Calculations with HSEsol in VASP 6.6.1 provide the minimum direct gap and ionisation energy of the 7 sheets that contain tin gathered in the table below. Before these calculations were made, the structures had been relaxed with a different method, PBE+D3(BJ).

```
crystal	form	minimum direct gap (eV)	ionisation energy (eV)
SnO2	single layer	4.7	9.712
SnS2	3 layers	2.3	7.280
SnSeS	2 layers	1.9	6.556
ZrSnS4	2 layers	1.7	7.207
SnSe2	5 layers	1.4	6.399
GeSn3Se8	2 layers	1.0	6.404
GeSnSe4	2 layers	0.8	6.292
```

Among these crystals the minimum direct gap is largest for SnO2, at 4.7 eV, and smallest for GeSnSe4, at 0.8 eV. A tendency can be seen between the two properties, in that a higher ionisation energy usually comes with a larger minimum direct gap. A departure from this tendency is seen for ZrSnS4 and SnSeS. Of the two, ZrSnS4 has the higher ionisation energy, 7.207 eV compared with 6.556 eV, whereas its minimum direct gap, 1.7 eV, is smaller than the 1.9 eV of SnSeS.